Let us work through a set of 8 crystals of two elements. Their band gaps were calculated with CP2K at the LDA level and are listed below. All crystal structures were first relaxed with HSE06, and the calculations were then done on those structures. The mean atomic mass listed here follows from the formula and does not depend on the calculations.

```
crystal    structure  band gap (eV)  mean atomic mass (u)
MgTe       NiAs type            0.6                 75.95
ZnSe     zinc blende            1.0                 72.18
SnO2            Pbcn            1.1                 50.24
Pb3O4           Pbam            1.1                 97.94
Mg3N2       P6_3/mmc            1.3                 20.19
YS2             C2/m            1.7                 51.01
ZnS      zinc blende            1.8                 48.72
SiC              R3m            2.0                 20.05
```

Comparing the columns, crystals with a higher mean atomic mass mostly have a smaller band gap. An exception appears with Pb3O4 and ZnSe. Although Pb3O4 has the higher mean atomic mass (97.94 u against 72.18 u), its band gap of 1.1 eV is larger than the 1.0 eV of ZnSe. Reading down the band gap column, SiC has the largest value at 2.0 eV, and MgTe has the smallest at 0.6 eV. As a rule, LDA underestimates band gaps compared with measurement.